## Films that contain nickel: surface energy and density of states near the Fermi level

Each of the 8 films that contain nickel in this table has its surface energy and density of states near the Fermi level given, calculated with PBEsol+SOC in VASP. All structures were first relaxed with PBEsol. The calculations here then started from them.

```
crystal       crystal structure    film  surface energy (J/m²)  DOS within 0.2 eV of the Fermi level (states/eV per atom)
FeNi(110)                P4/mmm   8.7 Å                    2.7                                                        0.9
CoNi(11-20)             WC type   3.7 Å                    2.9                                                        1.8
AlNi3(311)           Cu3Au type   4.2 Å                    2.6                                                        1.2
FeNi3(311)           Cu3Au type   4.2 Å                    2.7                                                        1.1
InNi3(10-10)           P6_3/mmc   4.6 Å                    1.5                                                        1.3
MnGaNi2(100)             I4/mmm   3.7 Å                    2.0                                                        0.6
Co4Ni(100)                 C2/m  10.6 Å                    2.8                                                        1.1
CoNi2(0001)               P-3m1   6.0 Å                    2.2                                                        1.3
```

No clear link between the density of states near the Fermi level and the surface energy shows up in these rows. The density of states near the Fermi level ranges from 0.6 states/eV per atom for MnGaNi2(100) up to 1.8 states/eV per atom for CoNi(11-20). Of the crystals here, 3 contain cobalt. The density of states near the Fermi level averages 1.4 states/eV per atom among them and 1.0 states/eV per atom among the rest.